**Calculated band gaps of crystals that contain oxygen**

Here we compare 15 crystals that contain oxygen by their band gaps. The values are not measured but calculated, with vdW-DF2 in SIESTA. All structures had first been relaxed with r2SCAN, and the calculations were then done on them. Note the difference in kind: the mean atomic mass comes from the formula, not from the calculations.

| crystal | structure | band gap (eV) | mean atomic mass (u) |
|---|---|---|---|
| LaAlO3 | R-3c | 4.0 | 42.78 |
| LaLuO3 | C2/m | 3.9 | 72.38 |
| Y2TaNbO8 | P2 | 3.5 | 48.30 |
| La2TaNbO8 | P2 | 3.5 | 56.64 |
| TaNbIn2O8 | P2 | 3.3 | 52.62 |
| Y2ScCu3O6 | C2/m | 2.8 | 42.45 |
| MgGeO3 | Cmcm | 2.8 | 28.99 |
| ScNbO4 | P-4m2 | 1.9 | 33.64 |
| Ba2TiSnO6 | P4/mmm | 1.8 | 53.72 |
| TiO2 | P4_2/mnm | 1.8 | 26.62 |
| LuNbO4 | P-4m2 | 1.5 | 55.31 |
| Ba3ZrSn2O9 | P4/mmm | 1.3 | 58.98 |
| TiRuO3 | R3c | 0.5 | 39.39 |
| LaMnPO | P4/nmm | 0.5 | 60.21 |
| WSi3O8 | Immm | 0.0 | 33.01 |

The band gap ranges from 0.0 eV for WSi3O8 to 4.0 eV for LaAlO3. The band gap and the mean atomic mass of these crystals do not appear to be related in any clear way. Among the crystals listed, 3 contain tantalum. Their band gap averages 3.4 eV, compared with 1.9 eV for the others.